**Crystals of space group I-4m2 that contain phosphorus and their density and estimated Vickers hardness**

This table holds the density and estimated Vickers hardness of 16 crystals of space group I-4m2 that contain phosphorus. The numbers come from r2SCAN calculations run in VASP 6.6.1.

| crystal | density (g/cm³) | estimated Vickers hardness (GPa) |
|---|---|---|
| Al3P2N | 2.6 | 9.61 |
| Al3AsP2 | 2.8 | 7.52 |
| Al2GaP3 | 2.9 | 7.85 |
| Al2BAsP2 | 3.1 | 9.26 |
| AlIn2P3 | 4.1 | 5.96 |
| GaB2PN2 | 4.3 | 25.67 |
| Ga2InP3 | 4.4 | 7.05 |
| Ga2BAsP2 | 4.4 | 10.18 |
| Ga3AsP2 | 4.5 | 7.74 |
| GaIn2AsP2 | 4.9 | 5.63 |
| In2BAsP2 | 4.9 | 5.88 |
| Ga3As2P | 4.9 | 7.72 |
| In3AsP2 | 5.0 | 4.93 |
| GaIn2As2P | 5.2 | 5.41 |
| In3As2P | 5.3 | 4.64 |
| GaIn2Sb2P | 5.3 | 4.47 |

Compare the density and estimated Vickers hardness columns. Mostly, where the density is higher, the estimated Vickers hardness is lower. Compare Ga2BAsP2 (density 4.4 g/cm³, estimated Vickers hardness 10.18 GPa) with Al3AsP2 (density 2.8 g/cm³, estimated Vickers hardness 7.52 GPa). Ga2BAsP2 has the higher density, yet the higher estimated Vickers hardness. Compare Ga3AsP2 with AlIn2P3 as well. The density is 4.5 g/cm³ for Ga3AsP2 and 4.1 g/cm³ for AlIn2P3. So Ga3AsP2 has the higher density. But the estimated Vickers hardness of Ga3AsP2 (7.74 GPa) is higher than that of AlIn2P3 (5.96 GPa). This is a further exception. In the series Al3AsP2 2.8 g/cm³, Ga3AsP2 4.5 g/cm³, In3AsP2 5.0 g/cm³, one element is replaced by the next one down its group. Each time, the density increases.